# Change in volume per atom, substitution energy and distance to the site's neighbours for a set of antimony-doped crystals

We calculated the change in volume per atom, substitution energy and distance to the site's neighbours of 8 antimony-doped crystals with PET-OMAD-S, using UPET. The results are given in the table.

| crystal | crystal structure | defect | change in volume (%) | substitution energy (eV) | mean distance to neighbours (Å) |
|---|---|---|---|---|---|
| Ta2O2F3 | C2/c | Sb-doped, cell of 28 atoms | 1.40 | 2.410 | 2.4383 |
| Si4GeC | P3m1 | Sb-doped, cell of 24 atoms | 2.54 | 0.704 | 2.4027 |
| Zr2TaNbN4 | Pmm2 | Sb-doped, cell of 32 atoms | 2.12 | 5.639 | 2.3366 |
| Si3Ge3N8 | R-3m | Sb-doped, cell of 28 atoms | 4.40 | 5.250 | 2.0504 |
| NbC | zinc blende | Sb-doped, cell of 32 atoms | 0.97 | 3.225 | 2.1146 |
| Re3MoTe4S4 | R3m | Sb-doped, cell of 24 atoms | 0.33 | 0.337 | 2.7656 |
| Co3NiSi8 | Pm-3m | Sb-doped, cell of 24 atoms | 3.44 | 1.801 | 2.4080 |
| V6OsGe | Pm-3 | Sb-doped, cell of 32 atoms | 1.30 | 0.664 | 2.7149 |

The substitution energy is highest for Sb-doped Zr2TaNbN4 and lowest for Sb-doped Re3MoTe4S4. The substitution energy tends to fall as the distance to the site's neighbours rises. For Sb-doped Ta2O2F3 and Sb-doped Si4GeC the order is not as expected. Sb-doped Ta2O2F3 has a larger distance to the site's neighbours (2.4383 Å against 2.4027 Å) and a higher substitution energy (2.410 eV against 0.704 eV). The defects carry no charge. Their energies refer to atoms exchanged with the pure elements.